Using VASP 6.6.1 with PBEsol, we computed density, maximum zone-centre phonon frequency without LO shift and minimum direct gap for 7 crystals that contain selenium. The values follow.

\begin{tabular}{lrrr}
\hline
crystal & density (g/cm³) & max. phonon at Γ, no LO shift (cm⁻¹) & minimum direct gap (eV) \\
\hline
Na6Se2ClO8F (Fm-3m) & 2.8 & 857.4 & 3.819 \\
Rb2CdSe2O6 (R-3m) & 4.8 & 790.3 & 3.946 \\
BeCu2SiSeS3 (Cm) & 4.1 & 558.4 & 1.305 \\
LiLu4AlSe8 (F-43m) & 6.4 & 329.4 & 0.597 \\
Mg3Zn2Se5 (Immm) & 5.1 & 267.6 & 0.430 \\
Zr3HfSe8 (P-43m) & 6.5 & 229.0 & 0.427 \\
Zn3CdHgSe5 (Imm2) & 6.1 & 227.2 & 0.424 \\
\hline
\end{tabular}

Values of density run from 2.8 g/cm³ (Na6Se2ClO8F) up to 6.5 g/cm³ (Zr3HfSe8). Crystals whose maximum zone-centre phonon frequency without LO shift is higher tend to have a lower density. This does not hold for Rb2CdSe2O6 and BeCu2SiSeS3. Although Rb2CdSe2O6 has the higher maximum zone-centre phonon frequency without LO shift (790.3 cm⁻¹ against 558.4 cm⁻¹), its density of 4.8 g/cm³ is higher than the 4.1 g/cm³ of BeCu2SiSeS3.